Below are density of states near the Fermi level, maximum atomic spin moment and work function of 11 films with (001) faces, calculated with r2SCAN using the unnamed plane-wave code. Geometries come from an earlier relaxation with PBEsol.

| crystal | crystal structure | film | DOS within 0.2 eV of the Fermi level (states/eV per atom) | max. spin moment of an atom (μB) | work function (eV) |
|---|---|---|---|---|---|
| CoRh(001) | C2/m | 15.8 Å | 0.9 | 2.201 | 4.7 |
| NiPt3(001) | C2/c | 6.6 Å | 1.1 | 1.283 | 5.5 |
| Co(001) | fcc | 8.7 Å | 0.7 | 2.026 | 4.4 |
| FeCo(001) | Imma | 4.0 Å | 0.7 | 2.996 | 4.8 |
| FeCo2(001) | Cmcm | 10.2 Å | 0.8 | 3.003 | 5.0 |
| FeGe(001) | P2_13 | 4.6 Å | 0.6 | 2.638 | 4.6 |
| Mn2PtIr(001) | C2/m | 4.3 Å | 0.8 | 3.840 | 4.6 |
| CoCu(001) | P2/m | 12.1 Å | 0.5 | 1.948 | 4.9 |
| TiAlCo(001) | – | 8 Å, Ti at the surface | 0.7 | 1.099 | 3.9 |
| FeCo4Ru(001) | – | 8 Å, Ru at the surface | 0.9 | 2.836 | 5.2 |
| CrCoSi2(001) | P2_1 | 9.0 Å | 0.4 | 2.950 | 3.9 |

In this set, the work function shows no clear trend with the maximum atomic spin moment. Similar maximum atomic spin moment does not mean similar work function: FeCo2(001) and CrCoSi2(001) have 3.003 μB and 2.950 μB, but 5.0 eV and 3.9 eV. At 3.840 μB, the maximum atomic spin moment of Mn2PtIr(001) is the largest here. The maximum atomic spin moment of TiAlCo(001), 1.099 μB, is the smallest.